# Computed density and formation energy of selected crystals that contain nitrogen

Calculations with LAK in VASP provided the density and formation energy of the 7 crystals that contain nitrogen in the table.

| crystal | density (g/cm³) | formation energy (eV/atom) |
|---|---|---|
| ZrHf3N4 (Pm-3m) | 11.904 | -1.807 |
| Zr2NbCN2 (Imm2) | 7.144 | -1.384 |
| WMo3N2 (Imm2) | 11.104 | -0.215 |
| ScAlN2 (P3m1) | 3.283 | -1.609 |
| GaN (zinc blende) | 5.863 | -0.688 |
| HfMoN2 (P-6m2) | 11.211 | -0.965 |
| CaAg2IN (P4/mmm) | 6.046 | -0.343 |

In this set of crystals, the density does not follow the formation energy in any clear way. Of the crystals in the table, WMo3N2 has the highest formation energy (-0.215 eV/atom) and ZrHf3N4 the lowest formation energy (-1.807 eV/atom).